Crystals of space group P3m1 that contain hydrogen: volume per atom and lattice parameter c

The table below lists volume per atom and lattice parameter c for 11 crystals of space group P3m1 that contain hydrogen, calculated with PBE in CP2K 2026.2.

| crystal | volume per atom (Å³) | c (Å) |
|---|---|---|
| GaCdGeH | 19.0 | 5.4074 |
| BaGaGeH | 22.3 | 5.3236 |
| BaAlGeH | 21.9 | 5.2564 |
| SrGaGeH | 20.1 | 5.0669 |
| SrGaSiH | 19.1 | 5.0099 |
| SrAlGeH | 19.8 | 5.0044 |
| SrAlSiH | 19.2 | 4.9576 |
| AlGePbH | 19.5 | 4.9389 |
| CaGaGeH | 18.2 | 4.8328 |
| CaGaSiH | 17.4 | 4.7841 |
| KLaZnH6 | 11.4 | 4.2671 |

A larger volume per atom mostly goes together with a larger lattice parameter c in this table. Compared with GaCdGeH, SrAlGeH has a larger volume per atom, 19.8 Å³ against 19.0 Å³. Its lattice parameter c, however, is smaller: 5.0044 Å against 5.4074 Å. The series CaGaGeH 4.8328 Å, SrGaGeH 5.0669 Å, BaGaGeH 5.3236 Å replaces one element by the next heavier member of its group each time. The lattice parameter c increases at every step.